For 16 crystals of space group P-3m1 that contain nitrogen, I ran PET-OMAD-S calculations in UPET 0.3.1 and collected the elastic constant C13, lattice parameter a and Young's modulus in the table below.

| crystal | C13 (GPa) | a (Å) | Young's modulus (GPa) |
|---|---|---|---|
| ZrCu2N2 | 153 | 3.28 | 197.92 |
| TaMoN2 | 213 | 2.86 | 518.26 |
| Ti2VCN2 | 188 | 2.96 | 415.18 |
| HfTi2N3 | 185 | 3.06 | 385.87 |
| Ti2TaC2N | 171 | 3.05 | 423.13 |
| MgZn2N2 | 88 | 3.31 | 159.09 |
| ScGaInN3 | 87 | 3.16 | 260.87 |
| ZrHf2C2N | 141 | 3.25 | 397.94 |
| ZrTa2N3 | 255 | 3.13 | 295.83 |
| ScIn2N3 | 94 | 3.26 | 253.52 |
| Hf2MoN3 | 186 | 3.23 | 244.55 |
| Hf2TiC2N | 134 | 3.17 | 427.46 |
| ZrW2N3 | 309 | 3.10 | 249.66 |
| Y4AlGaN6 | 99 | 3.30 | 164.97 |
| ZrV2N3 | 226 | 3.03 | 319.58 |
| Hf2TiN3 | 181 | 3.13 | 372.82 |

There is a tendency for the lattice parameter a to be smaller where the Young's modulus is higher. ZrHf2C2N and ZrW2N3 go against this: the Young's modulus of ZrHf2C2N is higher (397.94 GPa against 249.66 GPa), yet its lattice parameter a is larger (3.25 Å against 3.10 Å). The comparison of Hf2TiC2N with ZrV2N3 likewise goes against the trend. The Young's modulus of Hf2TiC2N is higher (427.46 GPa vs. 319.58 GPa), yet the lattice parameter a of Hf2TiC2N is larger (3.17 Å vs. 3.03 Å).

Calculations of this kind do not show whether all of these crystals can be made, and some of them exist only on paper.